We now look at 9 antimony-doped crystals that contain selenium. Their distance to the site's neighbours and change in volume per atom, as given below, come from r2SCAN calculations carried out in VASP.

```
crystal      crystal structure                      defect  mean distance to neighbours (Å)  change in volume (%)
Sc2MnSe4              I4_1/amd  Sb-doped, cell of 28 atoms                             2.73                  2.49
Zn5CdSe3S3                P3m1  Sb-doped, cell of 36 atoms                             2.57                  2.09
Cd2Hg2Te3Se                R3m  Sb-doped, cell of 32 atoms                             3.00                  1.95
Cd3TeSe2                P6_3mc  Sb-doped, cell of 36 atoms                             2.86                  1.72
MgPb2SeS2                 Immm  Sb-doped, cell of 30 atoms                             2.81                  1.37
CdCu2SnSe4               I-42m  Sb-doped, cell of 32 atoms                             2.68                  0.70
Sn3Te2Se                 P-3m1  Sb-doped, cell of 24 atoms                             3.05                  0.30
Pb2TeSe                     Pm  Sb-doped, cell of 24 atoms                             3.05                 −0.34
Pb6Te5Se                  P2/m  Sb-doped, cell of 24 atoms                             3.17                 −0.90
```

Sb-doped Pb6Te5Se has the largest distance to the site's neighbours of the table, 3.17 Å. At the other end is Sb-doped Zn5CdSe3S3, with 2.57 Å. Crystals with a larger change in volume per atom mostly have a smaller distance to the site's neighbours, although this is a tendency rather than a strict rule. Compare Sb-doped Cd2Hg2Te3Se with Sb-doped CdCu2SnSe4. Although the change in volume per atom of Sb-doped Cd2Hg2Te3Se (1.95 %) is larger than that of Sb-doped CdCu2SnSe4 (0.70 %), the distance to the site's neighbours of Sb-doped Cd2Hg2Te3Se (3.00 Å) is larger than that of Sb-doped CdCu2SnSe4 (2.68 Å). For the 5 crystals that contain tellurium, the mean distance to the site's neighbours comes to 3.03 Å. The remaining crystals average 2.70 Å.